**Volume per atom and band gap computed for a set of crystals of space group Fd-3m**

The table lists 7 crystals of space group Fd-3m with their volume per atom and band gap. We calculated these values with AM05, using VASP.

| crystal | volume per atom (Å³) | band gap (eV) |
|---|---|---|
| ScGaN2 | 10.29 | 1.269 |
| Ta2Pb2O7 | 13.90 | 1.587 |
| LiAl | 15.84 | 0.000 |
| TiS2 | 18.77 | 0.000 |
| MgAl | 19.06 | 0.000 |
| MgZnSe2 | 19.38 | 0.346 |
| TiO2 | 24.24 | 3.276 |

We find no clear trend between the band gap and the volume per atom. TiO2 has the largest volume per atom in the table, at 24.24 Å³. ScGaN2 has the smallest, at 10.29 Å³.